On the refractive index and density of crystals that contain lead

The table lists the refractive index and density of 6 crystals that contain lead, calculated with PBEsol in VASP 6.6.1. The mean atomic mass is not a result of the calculations but follows directly from the formula.

```
crystal    structure  mean atomic mass (u)  long-wavelength refractive index  density (g/cm³)
BaTi2PbO6       Pmm2                    54                               2.6            7.037
PbSO3         P2_1/m                    57                               2.1            6.600
ZrTiPb2O6       P4mm                    65                               2.6            7.968
ZrGePb2O6       Amm2                    67                               2.4            8.307
NaRePb2O6      Fm-3m                    72                               2.7            8.927
CaWPb2O6       Fm-3m                    73                               2.6            8.615
```

As a tendency, the mean atomic mass is higher in those crystals whose density is higher. The tendency does not hold for BaTi2PbO6 and PbSO3. Although BaTi2PbO6 has a higher density (7.037 g/cm³, compared with 6.600 g/cm³), its mean atomic mass is lower: 54 u against 57 u.

The lower density of PbSO3 despite its heavier atoms follows from its volume per atom, 14.45 Å³, compared with 12.65 Å³ for BaTi2PbO6. No crystal here exceeds NaRePb2O6 in density, and none falls below PbSO3.